Table of minimum direct gap, mean nearest-neighbour distance and density for crystals that contain vanadium

PBEsol calculations in Quantum ESPRESSO supplied the minimum direct gap, mean nearest-neighbour distance and density of the 10 crystals that contain vanadium in the following table. Only the mean atomic mass is not a computed value. It is given by the formula of each crystal.

```
crystal   structure  minimum direct gap (eV)  mean atomic mass (u)  mean nearest-neighbour distance (Å)  density (g/cm³)
Ta3VN4O4         Cm                     1.38                    59                                 1.89            7.675
TaVO5        Pmc2_1                     1.91                    45                                 1.77            4.793
VCoNiSi3        R3m                     0.87                    42                                 2.31            5.434
VInO4          Cmmm                     0.63                    38                                 1.90            5.688
NbVMoO8          Cm                     1.58                    33                                 1.78            4.177
LiLaV2O7      I-4m2                     0.51                    33                                 1.90            4.668
Li2VCuS4      P-42m                     1.55                    32                                 2.25            2.327
NaVO3          C2/c                     3.30                    24                                 1.81            2.893
MgVPO6           Cm                     2.22                    22                                 1.65            3.138
LiV2HO6          R3                     2.24                    21                                 1.66            3.665
```

VCoNiSi3 shows the largest mean nearest-neighbour distance in the table (2.31 Å), MgVPO6 the smallest (1.65 Å). On the whole, the mean nearest-neighbour distance is smaller where the minimum direct gap is larger. VCoNiSi3 and LiLaV2O7 do not fit the pattern. With 0.87 eV, VCoNiSi3 has a larger minimum direct gap than LiLaV2O7 with 0.51 eV, yet the mean nearest-neighbour distance of VCoNiSi3 (2.31 Å) is larger than that of LiLaV2O7 (1.90 Å). The same holds for NaVO3 relative to TaVO5. Its minimum direct gap is larger (3.30 eV against 1.91 eV), while its mean nearest-neighbour distance is larger (1.81 Å against 1.77 Å).